## Maximum zone-centre phonon frequency without LO shift, Young's modulus and elastic constant C44 of crystals that contain iridium from calculation

We calculated the maximum zone-centre phonon frequency without LO shift, Young's modulus and elastic constant C44 of 11 crystals that contain iridium with PBEsol in GPAW. The results are collected in the table.

| crystal | max. phonon at Γ, no LO shift (cm⁻¹) | Young's modulus (GPa) | C44 (GPa) |
|---|---|---|---|
| Ta2Al3Ir (P6_3/mmc) | 547.0 | 285.82 | 120.4 |
| ZrIrSi3 (I4mm) | 484.5 | 98.85 | 31.3 |
| Li2ZnIr (F-43m) | 439.0 | 93.79 | 71.0 |
| Li2CdIr (F-43m) | 384.6 | 60.50 | 52.4 |
| Al3Ir (Cu3Au type) | 375.1 | 173.81 | 68.3 |
| TiAl5Ir (P4/mmm) | 369.7 | 172.74 | 71.5 |
| Al2CuIr (P-6m2) | 351.0 | 191.60 | 68.2 |
| AlIr (CsCl type) | 294.1 | 258.99 | 138.8 |
| TiAlAgIr (F-43m) | 277.7 | 118.20 | 82.7 |
| NiIrRu2 (P-6m2) | 263.6 | 386.62 | 111.4 |
| TiIrWMo (F-43m) | 249.4 | 319.76 | 123.2 |

In general, the Young's modulus is higher where the elastic constant C44 is higher. The tendency fails for AlIr and NiIrRu2. Although AlIr has the higher elastic constant C44, 138.8 GPa against 111.4 GPa, its Young's modulus of 258.99 GPa is lower than the 386.62 GPa of NiIrRu2. Another case is TiAlAgIr, whose elastic constant C44 (82.7 GPa) is higher than that of Al2CuIr (68.2 GPa), while its Young's modulus (118.20 GPa) is lower than that of Al2CuIr (191.60 GPa).